Young's modulus, elastic constant C44, density and formation energy across crystals of space group P4mm

For 7 crystals of space group P4mm, the table gives Young's modulus, elastic constant C44, density and formation energy. Everything in it was computed with MACE-MPA-0 in MACE 0.3.16.

```json
[
  {"crystal": "NbCr2WN2", "Young's modulus (GPa)": 256, "C44 (GPa)": 76.5, "density (g/cm³)": 10.240, "formation energy (eV/atom)": -0.50},
  {"crystal": "InCu9SnSb", "Young's modulus (GPa)": 87, "C44 (GPa)": 32.7, "density (g/cm³)": 8.823, "formation energy (eV/atom)": 0.05},
  {"crystal": "Hf2Si2SeS", "Young's modulus (GPa)": 220, "C44 (GPa)": 100.8, "density (g/cm³)": 8.371, "formation energy (eV/atom)": -1.07},
  {"crystal": "Nb3Mo3C4", "Young's modulus (GPa)": 345, "C44 (GPa)": 98.0, "density (g/cm³)": 8.243, "formation energy (eV/atom)": -0.28},
  {"crystal": "Mn2AlGaGe2", "Young's modulus (GPa)": 134, "C44 (GPa)": 49.1, "density (g/cm³)": 6.556, "formation energy (eV/atom)": -0.20},
  {"crystal": "Na2Mn2BiAs", "Young's modulus (GPa)": 40, "C44 (GPa)": 15.2, "density (g/cm³)": 5.222, "formation energy (eV/atom)": -0.15},
  {"crystal": "Mg2ZnCuO4", "Young's modulus (GPa)": 169, "C44 (GPa)": 85.9, "density (g/cm³)": 5.103, "formation energy (eV/atom)": -1.90}
]
```

At the top end for elastic constant C44 is Hf2Si2SeS with 100.8 GPa. At the bottom is Na2Mn2BiAs with 15.2 GPa. There is a general tendency for the Young's modulus to be higher where the elastic constant C44 is higher, with some exceptions. It doesn't hold for Hf2Si2SeS and NbCr2WN2. With 100.8 GPa against 76.5 GPa, Hf2Si2SeS has the higher elastic constant C44 of the two, yet its Young's modulus (220 GPa) is lower than that of NbCr2WN2 (256 GPa). Keep in mind that calculations like these don't tell you whether all of these crystals can actually be made. Some of them exist only on paper.